Here are 15 crystals of space group P4/mmm with their density and formation energy. The values come from RPBE calculations run in SIESTA.

```json
[
  {"crystal": "WMo", "density (g/cm³)": 14.330, "formation energy (eV/atom)": -0.002},
  {"crystal": "AgAu", "density (g/cm³)": 13.414, "formation energy (eV/atom)": -0.059},
  {"crystal": "BaGa4Au3", "density (g/cm³)": 8.898, "formation energy (eV/atom)": -0.454},
  {"crystal": "HfPbSO2", "density (g/cm³)": 8.214, "formation energy (eV/atom)": -1.948},
  {"crystal": "RbLaHf2O6", "density (g/cm³)": 7.725, "formation energy (eV/atom)": -3.253},
  {"crystal": "SnPbSO2", "density (g/cm³)": 6.947, "formation energy (eV/atom)": -0.716},
  {"crystal": "BaTi2PbO6", "density (g/cm³)": 6.794, "formation energy (eV/atom)": -2.641},
  {"crystal": "RbLaSn2O6", "density (g/cm³)": 6.331, "formation energy (eV/atom)": -2.000},
  {"crystal": "Re2MoO9", "density (g/cm³)": 6.159, "formation energy (eV/atom)": -1.747},
  {"crystal": "Sr2HfTiO6", "density (g/cm³)": 6.090, "formation energy (eV/atom)": -3.260},
  {"crystal": "GaInTe2", "density (g/cm³)": 6.034, "formation energy (eV/atom)": -0.263},
  {"crystal": "W2MoO9", "density (g/cm³)": 5.935, "formation energy (eV/atom)": -2.040},
  {"crystal": "GaInSe2", "density (g/cm³)": 5.627, "formation energy (eV/atom)": -0.395},
  {"crystal": "Co2NiRuSi8", "density (g/cm³)": 5.033, "formation energy (eV/atom)": -0.328},
  {"crystal": "GaInS2", "density (g/cm³)": 4.725, "formation energy (eV/atom)": -0.392}
]
```

Sorting by density tells little about formation energy. The two look unrelated in this set. The density hardly differs between GaInTe2 (6.034 g/cm³) and W2MoO9 (5.935 g/cm³), yet the formation energy does: −0.263 eV/atom against −2.040 eV/atom.

The highest density belongs to WMo (14.330 g/cm³), the lowest to GaInS2 (4.725 g/cm³). The series GaInS2 4.725 g/cm³, GaInSe2 5.627 g/cm³, GaInTe2 6.034 g/cm³ swaps one element for the next one down the group, and the density climbs every time.